For 10 crystals that contain tantalum, the mean nearest-neighbour distance, formation energy and density were calculated with PBEsol using VASP 6.6.1, and the results are given below. The mean atomic mass was not calculated with the method above. It follows from the chemical formula.

| crystal | structure | mean nearest-neighbour distance (Å) | formation energy (eV/atom) | mean atomic mass (u) | density (g/cm³) |
|---|---|---|---|---|---|
| TiTa2Al8Mo | Imm2 | 2.6804 | -0.26 | 60.1 | 6.44 |
| TaVAl6 | Cmmm | 2.6669 | -0.30 | 49.2 | 5.42 |
| Ta6AlGa | Pm-3 | 2.6398 | -0.11 | 147.8 | 14.45 |
| Hf4Ta5NbSi6 | P3 | 2.6284 | -0.66 | 117.5 | 11.74 |
| TiTaSi | Ima2 | 2.5665 | -0.69 | 85.6 | 9.23 |
| HfTaN2 | P4/mmm | 2.2155 | -1.52 | 96.9 | 14.79 |
| TaMo2N3 | R32 | 2.1804 | -0.81 | 69.1 | 11.29 |
| Sr2TaBiO6 | R-3 | 2.1246 | -2.63 | 66.1 | 7.46 |
| TaNbO3 | Cm | 2.0750 | -2.37 | 64.4 | 9.45 |
| TaNb3N4 | P3m1 | 1.9700 | -0.92 | 64.5 | 8.33 |

The largest mean nearest-neighbour distance belongs to TiTa2Al8Mo, at 2.6804 Å, while TaNb3N4 has the smallest, at 1.9700 Å. The formation energy and the mean nearest-neighbour distance tend to rise together: a higher formation energy usually goes with a larger mean nearest-neighbour distance. An exception is TaNb3N4, whose formation energy of -0.92 eV/atom is higher than that of Sr2TaBiO6 (-2.63 eV/atom), while its mean nearest-neighbour distance, 1.9700 Å, is smaller than that of Sr2TaBiO6, 2.1246 Å.

These calculations do not show whether all of these crystals can be made, and some of them exist only on paper.